The table below lists the volume per atom and density of 14 crystals of space group I4_1/amd, calculated with PBE in the unnamed plane-wave code. Unlike the other columns, the mean atomic mass followed directly from the formula. PBE typically overestimates volumes slightly, so its densities are slightly low.

| crystal | volume per atom (Å³) | density (g/cm³) | mean atomic mass (u) |
|---|---|---|---|
| Y2P | 27.9 | 4.14 | 70 |
| Si3P4 | 17.3 | 2.85 | 30 |
| SnSe2 | 30.4 | 5.04 | 92 |
| TaAu2 | 18.5 | 17.16 | 192 |
| BeGa2 | 14.6 | 5.65 | 49 |
| SrB | 21.5 | 3.80 | 49 |
| Al2Co | 15.5 | 4.04 | 38 |
| Ti2Os | 17.4 | 9.11 | 95 |
| NbP2 | 16.2 | 5.30 | 52 |
| B2C | 7.4 | 2.53 | 11 |
| Nb2Br | 19.9 | 7.41 | 89 |
| Cu2O | 12.3 | 6.46 | 48 |
| BiVO4 | 14.8 | 6.07 | 54 |
| K | 76.5 | 0.85 | 39 |

On the whole, the density tended to be higher where the mean atomic mass was higher. Comparing Y2P with Cu2O gave an exception. Y2P had a higher mean atomic mass, 70 u against 48 u, and still a density that was lower, 4.14 g/cm³ against 6.46 g/cm³. Although the atoms of Y2P were heavier, it was the less dense of the two, because they took up more room: 27.9 Å³ per atom against 12.3 Å³ for Cu2O.